This table lists the work function and density of states near the Fermi level of 7 films that contain silicon. The values were calculated with LDA in PySCF. These calculations start from structures that had already been relaxed with PBEsol.

| crystal | crystal structure | film | work function (eV) | DOS within 0.2 eV of the Fermi level (states/eV per atom) |
|---|---|---|---|---|
| SiSn3(110) | I-42d | 5.6 Å | 4.6 | 0.50 |
| BaSi2(11-20) | P-3m1 | 10.1 Å | 3.4 | 0.30 |
| SiGe2Pb(11-20) | R3m | 6.3 Å | 4.7 | 0.54 |
| Ta3Si4Ge2(001) | – | 13 Å, Si at the surface | 4.6 | 0.59 |
| La2HgSi2Pb(010) | Imm2 | 9.1 Å | 3.4 | 0.40 |
| WSi2(001) | I4/mmm | 3.9 Å | 4.7 | 1.05 |
| Re2Si(110) | I4/mmm | 10.3 Å | 5.1 | 0.63 |

The highest density of states near the Fermi level in the table belongs to WSi2(001) (1.05 states/eV per atom). The lowest density of states near the Fermi level belongs to BaSi2(11-20) (0.30 states/eV per atom). The columns for density of states near the Fermi level and work function show a trend. The work function mostly increases as the density of states near the Fermi level increases. The trend does not hold for Ta3Si4Ge2(001) and SiGe2Pb(11-20). Ta3Si4Ge2(001) has a density of states near the Fermi level of 0.59 states/eV per atom, while SiGe2Pb(11-20) has 0.54 states/eV per atom. However, Ta3Si4Ge2(001) has a work function of 4.6 eV, which is smaller than the 4.7 eV of SiGe2Pb(11-20).